Band gap on the k-point mesh and volume per atom of crystals that contain oxygen

I ran 16 crystals that contain oxygen through VASP 6.6.1 at the PBE+U level. The table gives their band gap on the k-point mesh and volume per atom. Gaps under 0.1 eV are given as zero.

```
crystal       structure  gap on the k-point mesh (eV)  volume per atom (Å³)
Na3LiMn2O6        P-31m                           1.8                 10.37
MnAl2BiO6            R3                           0.0                 10.68
Ta2Ni3O8            P-1                           3.3                 11.13
Ni2CuP2O8        P2_1/c                           0.9                 11.31
Sr2Lu2Mn4O11       Cmmm                           0.1                 12.13
LaMnSO6            C2/c                           1.1                 12.18
Na3Ti7FeO17          Cm                           2.3                 12.55
KTiMnO4          Pmc2_1                           1.3                 12.66
Mn2GaInO5      P6_3/mmc                           0.0                 13.04
TbFe2SnO6          Amm2                           0.0                 13.28
MnPdBi2O6          C2/c                           0.8                 13.34
VCoO2F4            P3_1                           1.7                 13.49
Mn2Au5O6          P-31m                           0.0                 13.54
Lu2CoO4            Pnma                           2.2                 13.88
Na8MnO6          P6_3cm                           0.8                 14.95
La3FeO6          Cmc2_1                           2.9                 16.10
```

Ta2Ni3O8 and Ni2CuP2O8 have nearly the same volume per atom, 11.13 Å³ and 11.31 Å³. Their band gaps on the k-point mesh differ clearly: 3.3 eV against 0.9 eV. In this set, band gap on the k-point mesh and volume per atom look unrelated. The 9 crystals that contain manganese have a mean band gap on the k-point mesh of 0.7 eV. The others average 1.9 eV.